### Density and mean nearest-neighbour distance of crystals of space group Pmm2

The table below lists the density and mean nearest-neighbour distance of 10 crystals of space group Pmm2, calculated with PET-OMat-S in UPET 0.3.1. Only the mean atomic mass stands apart from the calculated values, because it is determined by the formula.

| crystal | density (g/cm³) | mean atomic mass (u) | mean nearest-neighbour distance (Å) |
|---|---|---|---|
| CsGeI2Br | 4.4 | 108 | 3.137 |
| HgSnTeSe | 7.2 | 131 | 2.857 |
| Ni3Ag3Sn2 | 9.6 | 92 | 2.739 |
| TiWGe2 | 9.8 | 94 | 2.679 |
| CaCdPCl | 3.7 | 55 | 2.634 |
| TiTaW2Si4 | 9.6 | 89 | 2.579 |
| Si3Ge4Sn | 4.3 | 62 | 2.451 |
| Cu3AsSe4 | 5.4 | 73 | 2.409 |
| Y2ScAlN4 | 4.4 | 38 | 2.102 |
| Ta3NbO10 | 7.3 | 57 | 1.943 |

The mean nearest-neighbour distance ranges from 1.943 Å for Ta3NbO10 up to 3.137 Å for CsGeI2Br. We can see a general tendency here: where the mean atomic mass is higher, the mean nearest-neighbour distance is mostly larger as well. Looking closely, Cu3AsSe4 and CaCdPCl do not fit the pattern. The mean atomic mass is 73 u for Cu3AsSe4 and 55 u for CaCdPCl, while the mean nearest-neighbour distance is 2.409 Å for Cu3AsSe4 and 2.634 Å for CaCdPCl, so the mean nearest-neighbour distance of Cu3AsSe4 is smaller.